### Table of defect formation energy and density of states near the Fermi level for point defects in crystals that contain hafnium

Below are PBEsol values of defect formation energy and density of states near the Fermi level for 16 point defects in crystals that contain hafnium, all calculated with Quantum ESPRESSO 7.5.

| crystal | crystal structure | defect | defect formation energy (eV) | DOS within 0.4 eV of the Fermi level (states/eV per atom) |
|---|---|---|---|---|
| HfZn2 | cubic Laves | B interstitial, cell of 25 atoms | 1.42 | 0.736 |
| Zr3HfCN3 | R3m | Hf vacancy, cell of 31 atoms | 3.53 | 0.234 |
| ZrHf5N6 | P2/m | O interstitial, cell of 25 atoms | -0.13 | 0.263 |
| ZrHfCO | R3m | Zr-on-Hf antisite, cell of 28 atoms | -0.09 | 0.291 |
| HfNbN2 | P-6m2 | O interstitial, cell of 37 atoms | 0.06 | 0.298 |
| ZrHfN2 | P-6m2 | N vacancy, cell of 35 atoms | 3.66 | 0.277 |
| Hf2Ti2CN3 | R3m | C vacancy, cell of 31 atoms | 1.46 | 0.354 |
| ZrHf3N4 | Cmmm | Hf-on-Zr antisite, +0.75% biaxial strain in the (001) plane, cell of 32 atoms | 0.07 | 0.298 |
| HfTiCN | P4/mmm | N vacancy, cell of 31 atoms | 2.82 | 0.268 |
| Zr3Hf2MoN6 | Amm2 | Zr-on-Hf antisite (site 2 of 2), cell of 24 atoms | 0.04 | 0.378 |
| HfTi2CN2 | Cm | N vacancy (next to 3 Hf and 3 Ti), −1.5% biaxial strain in the (11-20) plane, cell of 23 atoms | 3.08 | 0.332 |
| HfVN2 | P-6m2 | V vacancy, +2.4% biaxial strain in the (0001) plane, cell of 35 atoms | 2.39 | 0.432 |
| HfTiSi2 | Pmc2_1 | Ti vacancy, cell of 31 atoms | 3.61 | 0.419 |
| Hf2Ti3CN4 | R3m | N-on-C antisite, cell of 40 atoms | -1.95 | 0.336 |
| Zr2Hf2C3 | R3m | C vacancy (site 3 of 3), cell of 27 atoms | 1.83 | 0.436 |
| ZrHfCN | P3m1 | H interstitial, cell of 37 atoms | 0.43 | 0.292 |

The table shows no clear relation between defect formation energy and density of states near the Fermi level.

All defects are treated as neutral. Their energies are given for exchange of atoms with the pure elements.